For 17 crystals of four elements, maximum zone-centre phonon frequency without LO shift, elastic constant C33 and Poisson's ratio were calculated with PET-MAD-S 1.6 using UPET. The results are given below.

\begin{tabular}{lrrrr}
\hline
crystal & structure & max. phonon at Γ, no LO shift (cm⁻¹) & C33 (GPa) & Poisson's ratio \\
\hline
In3AgSb2Te2 & P-4m2 & 179.19 & 53.40 & 0.34 \\
NaPdPtSb & P3m1 & 223.70 & 165.33 & 0.41 \\
Cu2HgPbS4 & I-42m & 296.94 & 82.43 & 0.36 \\
BaNa4S2Cl2 & P4/mmm & 319.89 & 36.51 & 0.33 \\
Zn2CdHgS4 & P3m1 & 336.13 & 124.57 & 0.35 \\
Zn3Cd2SeS4 & R3m & 338.43 & 120.91 & 0.34 \\
AlGa2SbP2 & P3m1 & 426.72 & 141.73 & 0.25 \\
Y2ScInN4 & I-4m2 & 464.57 & 321.78 & 0.23 \\
HfNb2Mo3N6 & P3m1 & 552.16 & 617.76 & 0.24 \\
BeAg2GeS4 & I-42m & 561.91 & 117.18 & 0.32 \\
Ga3AsPN & P3m1 & 587.23 & 203.36 & 0.27 \\
Ti4AlSbC2 & P-6m2 & 603.79 & 284.68 & 0.22 \\
TaMoSiC & R3m & 644.87 & 382.24 & 0.31 \\
ScAl2InN4 & I-4 & 704.28 & 211.91 & 0.30 \\
Hf2WCN2 & P3m1 & 712.12 & 647.60 & 0.23 \\
YAlGa2N4 & R3m & 720.47 & 485.11 & 0.29 \\
Sc3AlIn2N6 & P3m1 & 732.14 & 178.23 & 0.34 \\
\hline
\end{tabular}

Of all entries, Hf2WCN2 has the highest elastic constant C33, 647.60 GPa, and BaNa4S2Cl2 the lowest, 36.51 GPa. In general, where the maximum zone-centre phonon frequency without LO shift is higher, the elastic constant C33 is higher too. Sc3AlIn2N6 and HfNb2Mo3N6 deviate from this tendency. Sc3AlIn2N6 has the higher maximum zone-centre phonon frequency without LO shift of the two (732.14 cm⁻¹ against 552.16 cm⁻¹), yet its elastic constant C33 is lower than that of HfNb2Mo3N6 (178.23 GPa against 617.76 GPa).